For 17 crystals that contain copper, the mean nearest-neighbour distance, density and formation energy were calculated with r2SCAN, using VASP. The results are gathered in the table below. The mean atomic mass in the table is not a result of the calculations. It follows directly from the formula. Calculations of this kind do not tell us whether all of these crystals can actually be made, and some of them exist only on paper.

```
crystal             mean atomic mass (u)  mean nearest-neighbour distance (Å)  density (g/cm³)  formation energy (eV/atom)
RbKInCuCl6 (R-3m)                  51.56                                 2.70            3.362                     −1.5766
Rb2InCuCl6 (Fm-3m)                 56.20                                 2.72            3.629                     −1.5950
CaCuP (P6_3/mmc)                   44.87                                 2.56            4.054                     −0.9912
Al8Cu3Ru (C222)                    42.30                                 2.51            4.771                     −0.2313
CaCuAs (P6_3/mmc)                  59.52                                 2.64            4.965                     −0.9511
Sr2CuSeO6 (I4/m)                   41.38                                 1.99            5.861                     −1.8376
SrCu2As2 (P-3m1)                   72.91                                 2.53            5.870                     −0.5070
Cu2HN (R3m)                        35.53                                 1.52            6.147                      0.5327
Al5CuIr (Cm)                       55.81                                 2.57            6.192                     −0.3599
GaCuHg2Se3S (Cm)                  100.43                                 2.42            6.770                     −0.4042
CuBiTe2 (R-3m)                    131.93                                 2.93            8.142                     −0.0643
Al3NiCuIr (Cmcm)                   65.90                                 2.47            8.370                     −0.4972
CuAgSn (R3m)                       96.71                                 2.68            8.740                      0.2295
AlCuRu2 (Heusler)                  73.17                                 2.57            9.348                     −0.1028
Ni2CuAg3Sn2 (Pm)                   92.75                                 2.67            9.664                      0.0895
CuAg (P4/mmm)                      85.71                                 2.71            9.854                      0.1187
CoCuAu2Sn4 (P2/m)                 123.91                                 2.63           10.344                     −0.0644
```

There is a tendency in the table for the density to be higher where the formation energy is higher. The tendency is not without exceptions. Compare Cu2HN with AlCuRu2: the formation energy of Cu2HN, 0.5327 eV/atom, is higher than the −0.1028 eV/atom of AlCuRu2, and yet the density of Cu2HN, 6.147 g/cm³, is lower than that of AlCuRu2, 9.348 g/cm³.